The table lists surface energy and mean nearest-neighbour distance for 11 films with (11-20) faces. All values were calculated at the rigid-ion Morse level with LAMMPS.

\begin{tabular}{lrrrr}
\hline
crystal & crystal structure & film & surface energy (J/m²) & mean nearest-neighbour distance (Å) \\
\hline
LiAlO2(11-20) & R-3m & 7.0 Å & 2.67 & 1.85 \\
Sc2O3(11-20) & R3m & 5.1 Å & 1.30 & 2.03 \\
MgZn3O4(11-20) & P3m1 & 8.0 Å & 1.27 & 1.94 \\
MgO(11-20) & wurtzite & 16.5 Å & 1.28 & 1.97 \\
MgZn2O3(11-20) & P3m1 & 9.8 Å & 1.28 & 1.93 \\
SrCaO2(11-20) & P-6m2 & 6.8 Å & 1.12 & 2.34 \\
ScAlMgO4(11-20) & R3m & 4.9 Å & 1.73 & 1.89 \\
AlCuO2(11-20) & P6\_3/mmc & 4.3 Å & 1.57 & 1.77 \\
BaSrO2(11-20) & P-6m2 & 7.3 Å & 0.96 & 2.51 \\
Mg2ZnO3(11-20) & P-3m1 & 9.0 Å & 1.98 & 2.04 \\
ScAlO3(11-20) & R3c & 10.2 Å & 2.13 & 1.83 \\
\hline
\end{tabular}

Mean nearest-neighbour distance and surface energy tend to move in opposite directions across the table. Mg2ZnO3(11-20) and MgZn2O3(11-20) do not follow this tendency. The mean nearest-neighbour distance of Mg2ZnO3(11-20) is larger (2.04 Å vs. 1.93 Å), yet its surface energy is higher than that of MgZn2O3(11-20) (1.98 J/m² vs. 1.28 J/m²).